Calculated density and mean nearest-neighbour distance of crystals that contain hafnium

The density and mean nearest-neighbour distance of 9 crystals that contain hafnium were calculated with SevenNet-0. The program was SevenNet 0.13.0. The results are in the table. The mean atomic mass does not come from the calculations. It is found from the formula alone.

```
crystal     structure  density (g/cm³)  mean nearest-neighbour distance (Å)  mean atomic mass (u)
Hf5Cd           P-62m           12.580                               3.1278                167.48
BaSrHfNbO6      F-43m            6.896                               2.2367                 59.23
ZrHfSi2O8       P-4m2            6.038                               1.8950                 37.82
HfWO5            I4mm            5.316                               1.8930                 63.19
Zr2Hf3O10        R-3m            8.769                               2.1977                 58.53
HfGe3O8         P-42m            6.980                               1.8518                 43.70
Zr2HfSiO8       P-4m2            6.567                               2.0055                 43.08
HfTiTaO6         Imm2            9.007                               2.1278                 55.92
Hf2SiC           Imm2           11.233                               2.2429                 99.27
```

As a rule, the density is higher in the crystals whose mean nearest-neighbour distance is larger. The rule is not strict. BaSrHfNbO6 has a larger mean nearest-neighbour distance than HfTiTaO6 (2.2367 Å against 2.1278 Å). Yet its density is lower: 6.896 g/cm³ against 9.007 g/cm³. Hf5Cd has the highest density in the table, 12.580 g/cm³. The lowest density belongs to HfWO5, with 5.316 g/cm³.